## Crystals of three elements: calculated band gaps

For 11 crystals of three elements, the band gaps given below were obtained from vdW-DF-C09 calculations performed with SIESTA. These calculations were performed on structures relaxed earlier with PBEsol. Only the mean atomic mass is taken directly from the formula rather than from the calculations.

```
crystal,band gap (eV),mean atomic mass (u)
Zn2NiCu (Pmmm),0.000,63
SiGeO4 (P-42_1m),2.653,27
ZrTiO4 (Cmmm),2.095,34
SrZn2As2 (P-3m1),0.427,74
Si6Ge7Sn (C2),0.606,57
ZrHfN2 (P4/mmm),0.000,74
HfMoN2 (P-6m2),0.000,76
Ga3SbP2 (P3m1),0.000,65
HfTiN (Cmmm),0.000,80
BaZnO2 (P3_121),2.456,59
RbLiSe (P4/nmm),2.490,57
```

Crystals with a larger band gap tend to have a lower mean atomic mass. One departure from the trend involves SrZn2As2 and Zn2NiCu: SrZn2As2 has the larger band gap of the two (0.427 eV versus 0.000 eV) but the higher mean atomic mass (74 u versus 63 u). Those 3 crystals that contain oxygen show a mean band gap of 2.401 eV, whereas the others show 0.440 eV.